The following table contains calculated formation energy and lattice parameter b for 6 crystals of space group Ibam. All calculations used PBEsol and were run in the unnamed code.

```
crystal   formation energy (eV/atom)   b (Å)
Cs2CoSe2                     -0.7151  14.129
Rb2CoSe2                     -0.6851  13.533
K2CoSe2                      -0.6994  13.039
ZnSiO3                       -2.2784  10.912
MgSiO3                       -2.8179  10.786
Ta8Ni3Pt                     -0.3036   9.762
```

No clear relation between the lattice parameter b and the formation energy is apparent in this table. A mean formation energy of -0.6999 eV/atom is found for the 3 crystals that contain selenium, and a mean of -1.8000 eV/atom for all others.